For each of 14 crystals of three elements, the following table gives the volume per atom, density, minimum optical phonon frequency and maximum zone-centre phonon frequency without LO shift as calculated with rigid-ion Morse in LAMMPS 22 Jul 2025.

```
crystal            volume per atom (Å³)  density (g/cm³)  min. optical phonon at Γ (cm⁻¹)  max. phonon at Γ, no LO shift (cm⁻¹)
SrCa2O3 (Immm)                    15.86             3.76                          -129.49                                   604
CaZn2O3 (I-4m2)                   13.58             4.46                           102.27                                   611
MgCo3O4 (P4/mmm)                   9.54             5.77                           125.57                                   641
CaZn3O4 (C2/m)                    10.33             6.03                           126.76                                   687
MgNi2O3 (P-3m1)                    9.30             5.64                           149.09                                   714
MgZn3O4 (C2/m)                     9.17             6.44                           153.32                                   715
ZnSnO3 (Cm)                       11.90             6.48                           -52.18                                   828
Li2Sn2O5 (Ccc2)                   15.70             3.89                            57.21                                   878
Mg2Ge3O8 (C2/m)                   10.55             4.77                           165.01                                   900
ZrTiO4 (P2/c)                     12.84             4.38                           157.24                                   919
SiGeO4 (I4_1md)                    8.90             5.12                           186.27                                  1023
Si3Ge2O10 (Imm2)                  23.81             1.81                            38.55                                  1039
ZrSiO4 (I4_1/amd)                 10.92             4.65                           181.53                                  1050
ZrSiO4 (P6_3mc)                   24.37             2.08                            13.67                                  1074
```

Crystals with a higher minimum optical phonon frequency tend to have a smaller volume per atom. Compared with MgCo3O4, ZrTiO4 has a higher minimum optical phonon frequency (157.24 cm⁻¹ vs. 125.57 cm⁻¹) and still a larger volume per atom (12.84 Å³ vs. 9.54 Å³), contrary to the trend. Among these crystals, SiGeO4 has the highest minimum optical phonon frequency, 186.27 cm⁻¹, and SrCa2O3 the lowest minimum optical phonon frequency, -129.49 cm⁻¹. For the phonon frequencies tabulated here, negative values correspond to imaginary modes. Such modes indicate that this form of the structure is not stable.